## Calculated density of states near the Fermi level and defect formation energy of oxygen interstitials

Using PBEsol in the unnamed plane-wave code, we obtained the density of states near the Fermi level and defect formation energy of 14 oxygen interstitials. The table shows them.

<table>
<tr><th>crystal</th><th>crystal structure</th><th>defect</th><th>DOS within 0.4 eV of the Fermi level (states/eV per atom)</th><th>defect formation energy (eV)</th></tr>
<tr><td>RhIrO4</td><td>Cmmm</td><td>O interstitial, cell of 25 atoms</td><td>0.46</td><td>3.105</td></tr>
<tr><td>TiGe2</td><td>Fddd</td><td>O interstitial, cell of 37 atoms</td><td>0.39</td><td>−0.743</td></tr>
<tr><td>ZrTa4C5</td><td>C2/m</td><td>O interstitial, cell of 31 atoms</td><td>0.27</td><td>1.561</td></tr>
<tr><td>WMo8</td><td>I4/mmm</td><td>O interstitial, cell of 28 atoms</td><td>0.65</td><td>0.113</td></tr>
<tr><td>FeNi3B4</td><td>Pm</td><td>O interstitial, cell of 33 atoms</td><td>0.41</td><td>2.219</td></tr>
<tr><td>SiGe2Sn</td><td>R3m</td><td>O interstitial, cell of 33 atoms</td><td>0.08</td><td>−2.531</td></tr>
<tr><td>La2CuIr4Si3</td><td>P-4m2</td><td>O interstitial, cell of 31 atoms</td><td>0.46</td><td>−2.037</td></tr>
<tr><td>NbVO4</td><td>Imm2</td><td>O interstitial, cell of 25 atoms</td><td>0.33</td><td>−1.212</td></tr>
<tr><td>HfTi3N4</td><td>C2/m</td><td>O interstitial, cell of 33 atoms</td><td>0.37</td><td>1.218</td></tr>
<tr><td>FeTe2</td><td>Pnnm</td><td>O interstitial, cell of 25 atoms</td><td>0.35</td><td>0.194</td></tr>
<tr><td>Zr2CN</td><td>R-3m</td><td>O interstitial, cell of 29 atoms</td><td>0.21</td><td>−0.310</td></tr>
<tr><td>CaAu5</td><td>F-43m</td><td>O interstitial, cell of 25 atoms</td><td>0.27</td><td>−0.320</td></tr>
<tr><td>Nb3P2C</td><td>R32</td><td>O interstitial, cell of 25 atoms</td><td>0.47</td><td>−2.668</td></tr>
<tr><td>LaPd2Sb2</td><td>P4/nmm</td><td>O interstitial, cell of 31 atoms</td><td>0.42</td><td>−1.714</td></tr>
</table>

The highest density of states near the Fermi level in the table belongs to the O interstitial in WMo8 (0.65 states/eV per atom). The lowest density of states near the Fermi level belongs to the O interstitial in SiGe2Sn (0.08 states/eV per atom). The density of states near the Fermi level does not follow the defect formation energy in any clear way here.